**Table of distance to the site's neighbours and change in volume per atom for point defects in crystals that contain silicon**

Here are 8 point defects in crystals that contain silicon with their distance to the site's neighbours and change in volume per atom. The values come from PBEsol calculations run in GPAW.

```
crystal     crystal structure                                                             defect  mean distance to neighbours (Å)  change in volume (%)
SiGe                       Cc                                                            5.56% P                            2.397                  -0.1
SiGe4Sn3                 P3m1                                                           6.25% Sb                            2.690                   1.7
Si3Ge5                   P3m1                                                              20% P                            2.331                  -3.1
NiSi2                  I4/mmm                 12.5% Au, −0.75% biaxial strain in the (001) plane                            2.504                   4.0
Mg6SiGe2                 Immm                                                             25% Sb                            2.909                   2.9
SiGe7                    Cmm2  Mn-doped, −1% biaxial strain in the (110) plane, cell of 32 atoms                            2.384                   0.2
MoSiGe                   I4mm                                         Re-doped, cell of 27 atoms                            2.656                  -0.2
Ca2MnFeSi2              P-4m2                                         Ni-doped, cell of 24 atoms                            2.346                  -0.2
```

Change in volume per atom and distance to the site's neighbours tend to move together here. The crystals with a larger change in volume per atom mostly show a larger distance to the site's neighbours. Mn-doped SiGe7 and Re-doped MoSiGe go against this. Mn-doped SiGe7 has the larger change in volume per atom of the two (0.2 % against -0.2 %), yet its distance to the site's neighbours is smaller: 2.384 Å against 2.656 Å. NiSi2 with 12.5% Au and SiGe4Sn3 with 6.25% Sb are another exception: NiSi2 with 12.5% Au has the larger change in volume per atom (4.0 % against 1.7 %), yet its distance to the site's neighbours is smaller (2.504 Å against 2.690 Å). The distance to the site's neighbours runs from 2.331 Å for Si3Ge5 with 20% P up to 2.909 Å for Mg6SiGe2 with 25% Sb.